### Table: density of states near the Fermi level, elastic constant C44 and elastic constant C12 of crystals of the Cu3Au type that contain gallium

The table lists 8 crystals of the Cu3Au type that contain gallium together with their density of states near the Fermi level, elastic constant C44 and elastic constant C12. All values were calculated with PBEsol in GPAW.

\begin{tabular}{lrrr}
\hline
crystal & DOS within 0.2 eV of the Fermi level (states/eV per atom) & C44 (GPa) & C12 (GPa) \\
\hline
MgGa3 & 0.352 & 16.27 & 49.08 \\
GaAu3 & 0.365 & 20.33 & 151.84 \\
LiGa3 & 0.347 & 20.94 & 37.69 \\
LuGa3 & 0.398 & 46.44 & 49.73 \\
GaPt3 & 0.648 & 112.54 & 205.44 \\
GaNi3 & 0.915 & 129.19 & 179.00 \\
GaFe3 & 0.517 & 134.76 & 175.35 \\
GaIr3 & 1.121 & 148.99 & 274.33 \\
\hline
\end{tabular}

Of all the crystals here, GaIr3 has the highest density of states near the Fermi level, with 1.121 states/eV per atom. The lowest density of states near the Fermi level is found for LiGa3, with 0.347 states/eV per atom. Sorting the rows by elastic constant C12 reveals a pattern. Crystals whose elastic constant C12 is higher tend to have a density of states near the Fermi level that is higher, though not in every case. The tendency does not hold everywhere. Take GaAu3 and LuGa3. The elastic constant C12 of GaAu3 is 151.84 GPa and that of LuGa3 is 49.73 GPa, so GaAu3 has the higher elastic constant C12. Even so, the density of states near the Fermi level of GaAu3 is lower than that of LuGa3, 0.365 states/eV per atom compared with 0.398 states/eV per atom.